Calculated formation energy, minimum direct gap and volume per atom for 13 crystals that contain yttrium (r2SCAN, the unnamed code). Unlike the other columns, the mean atomic mass follows from the formula alone.

```
crystal    structure  formation energy (eV/atom)  minimum direct gap (eV)  volume per atom (Å³)  mean atomic mass (u)
YIn3N4          Cmmm                      -0.438                      0.3                13.121                    61
YIn4N5        I4/mmm                      -0.327                      0.5                13.074                    62
Y2Sc3N5         Immm                      -2.047                      0.9                12.710                    38
Y3Sc4N7         C2/m                      -2.043                      1.0                12.829                    39
Y3In2N5         Immm                      -1.134                      1.3                13.918                    57
Y3InN4          R-3m                      -1.467                      1.8                14.118                    55
La2YAlO6      P4/mmm                      -3.370                      2.3                13.414                    49
RbYTe2      P6_3/mmc                      -1.674                      2.5                37.597                   107
YAl2GaN4          Pm                      -1.244                      3.2                12.425                    34
LaLuY2O6       I-42m                      -3.456                      3.3                14.698                    59
YNbSiGeO8      I-4m2                      -2.847                      3.5                11.468                    34
YNbO4         I4_1/a                      -3.467                      4.5                12.365                    41
YScO3            R32                      -3.808                      5.0                13.072                    36
```

On the whole, crystals with a larger minimum direct gap have a lower formation energy, though not without exception. YAl2GaN4 goes against this: its minimum direct gap is larger than that of Y2Sc3N5 (3.2 eV against 0.9 eV), yet its formation energy of -1.244 eV/atom is higher than the -2.047 eV/atom of Y2Sc3N5. The same happens with Y3InN4 against Y3Sc4N7. Y3InN4 shows the larger minimum direct gap, 1.8 eV to 1.0 eV, while its formation energy of -1.467 eV/atom is higher than the -2.043 eV/atom of Y3Sc4N7. Mean formation energy: -3.390 eV/atom for the 5 crystals that contain oxygen, -1.297 eV/atom for the rest. Of all entries, YIn4N5 shows the highest formation energy (-0.327 eV/atom) and YScO3 the lowest (-3.808 eV/atom).